### Calculated volume per atom and net spin moment per atom for crystals that contain copper

For 17 crystals that contain copper, the volume per atom and net spin moment per atom were calculated with PBE+U using VASP 6.6.1, and the results are given below. The mean atomic mass required no calculation. It was determined from the formula of each crystal.

| crystal | volume per atom (Å³) | net moment per atom (μB) | mean atomic mass (u) |
|---|---|---|---|
| Gd2HfCu9 (R-3m) | 16.4 | 1.22 | 88.7 |
| GdCuW2O8 (P-1) | 13.2 | 0.58 | 59.7 |
| CrNiCu2O4 (P2/c) | 11.4 | 0.50 | 37.7 |
| CsMnCuF5 (Imma) | 17.4 | 0.50 | 43.3 |
| CrCu2F5 (C2/c) | 12.5 | 0.38 | 34.3 |
| Mn2Cu3AgF12 (Cmmm) | 12.9 | 0.33 | 35.4 |
| Na2CrCuF6 (Pnnm) | 14.0 | 0.30 | 27.6 |
| BaCr4Cu3O12 (R-3) | 10.5 | 0.25 | 36.4 |
| BaCrCuF7 (C2) | 13.8 | 0.20 | 38.6 |
| Mn3GaCu3O8 (C2/m) | 13.6 | 0.19 | 36.9 |
| FeCu4As2O10 (P-1) | 12.1 | 0.12 | 36.5 |
| Al4CdCuO8 (F-43m) | 10.3 | 0.07 | 29.4 |
| Mn3CuP2O9 (P-1) | 12.2 | 0.00 | 29.0 |
| InNiCu2F7 (Imma) | 13.5 | 0.00 | 39.4 |
| Gd2Cu3P4 (Ibam) | 16.8 | 0.00 | 69.9 |
| Eu3Cu3Sb4 (I-43d) | 24.8 | 0.00 | 113.4 |
| BaMnCuF7 (C2/c) | 14.4 | 0.00 | 38.9 |

Of the entries, 3 contain gadolinium. Their mean net spin moment per atom was 0.60 μB, compared with 0.20 μB for the others. Comparing volume per atom with net spin moment per atom for these crystals gave no clear tendency in either direction.